This table gives calculated values of the maximum gap near the Fermi level, change in volume per atom and maximum atomic spin moment for 11 point defects in crystals that contain oxygen, with every calculation done in the unnamed code at the HSE06 level.

```
crystal    crystal structure                      defect  max. gap near the Fermi level (eV)  change in volume (%)  max. spin moment of an atom (μB)
LiLa2FeO6                R-3                     16.7% S                                 0.9                 21.80                              3.05
TiO2                  rutile  Mo-doped, cell of 48 atoms                                 1.5                  0.66                              1.17
Nb2O5                   C2/c  Pt-doped, cell of 28 atoms                                 2.2                 -0.83                              0.70
Sr3MoO6               P2_1/c   P-doped, cell of 40 atoms                                 1.5                  2.34                              0.56
SrSc2O4                 Cmcm   K-doped, cell of 42 atoms                                 3.1                  0.67                              0.47
CaTiO3                  Pnma   P-doped, cell of 40 atoms                                 1.4                  5.53                              0.44
Bi2S3O12                C2/c   P-doped, cell of 34 atoms                                 2.7                  1.40                              0.43
ZrO2                  P2_1/c  Au-doped, cell of 24 atoms                                 1.9                  0.34                              0.40
BaLa2PdO5             P4/mbm   P-doped, cell of 36 atoms                                 1.7                  3.40                              0.32
Sr2SnO4                 Cmce  Ga-doped, cell of 28 atoms                                 3.9                 -1.71                              0.32
ZrSiO4              I4_1/amd  Ga-doped, cell of 36 atoms                                 6.0                  1.99                              0.12
```

The maximum gap near the Fermi level ranges from 0.9 eV for LiLa2FeO6 with 16.7% S, which has the smallest maximum gap near the Fermi level, up to 6.0 eV for Ga-doped ZrSiO4, which has the largest maximum gap near the Fermi level. In most cases, the crystals with a larger maximum gap near the Fermi level are the ones whose maximum atomic spin moment is smaller, so the two properties tend to change in opposite directions. When K-doped SrSc2O4 and P-doped BaLa2PdO5 are compared, the tendency is reversed: K-doped SrSc2O4 has the larger maximum gap near the Fermi level, 3.1 eV against 1.7 eV, yet its maximum atomic spin moment is larger, 0.47 μB against 0.32 μB. The same kind of deviation also appears for Pt-doped Nb2O5 and P-doped CaTiO3. Although Pt-doped Nb2O5 has the larger maximum gap near the Fermi level, with 2.2 eV compared to 1.4 eV for P-doped CaTiO3, its maximum atomic spin moment is larger, at 0.70 μB against 0.44 μB.